Values: Poisson's ratio, bulk modulus, formation energy and Young's modulus of 14 crystals that contain selenium, obtained from PET-OMAD-S calculations run in UPET.

| crystal | Poisson's ratio | bulk modulus (GPa) | formation energy (eV/atom) | Young's modulus (GPa) |
|---|---|---|---|---|
| P2Se (I4_1/amd) | 0.221 | 87.94 | 0.145 | 147.4 |
| Zn3Be3Se5S (P3m1) | 0.275 | 71.02 | -0.732 | 95.8 |
| Mg6Se5S (P-62m) | 0.271 | 63.76 | -1.287 | 87.8 |
| MgGeTeSe (P4/mmm) | 0.251 | 57.72 | -0.590 | 86.4 |
| Mg5Te3Se2 (C2/m) | 0.239 | 54.06 | -0.983 | 84.8 |
| Zn3CdSeS3 (P3m1) | 0.324 | 66.62 | -0.709 | 70.6 |
| Cu3Se2 (P4mm) | 0.366 | 78.58 | -0.101 | 63.2 |
| CdSn2Se2S (P3m1) | 0.342 | 59.64 | -0.460 | 56.4 |
| TeSe5 (C2) | 0.184 | 29.07 | -0.005 | 55.2 |
| GeSn2Se2S (P3m1) | 0.301 | 43.20 | -0.374 | 51.6 |
| MgAu2SnSe4 (C2/m) | 0.370 | 52.62 | -0.331 | 41.2 |
| Cd5Te2Se2S (R3m) | 0.356 | 46.82 | -0.477 | 40.4 |
| Hg5Se4S (R3m) | 0.378 | 50.96 | -0.194 | 37.4 |
| Cs5NaSe3 (P-62m) | 0.383 | 10.85 | -0.969 | 7.6 |

The bulk modulus is highest for P2Se, at 87.94 GPa, and lowest for Cs5NaSe3, at 10.85 GPa. Where the bulk modulus is higher, the Young's modulus tends to be higher too. The trend fails for Cu3Se2 against Mg6Se5S. With the higher bulk modulus (78.58 GPa against 63.76 GPa), Cu3Se2 has the lower Young's modulus (63.2 GPa against 87.8 GPa).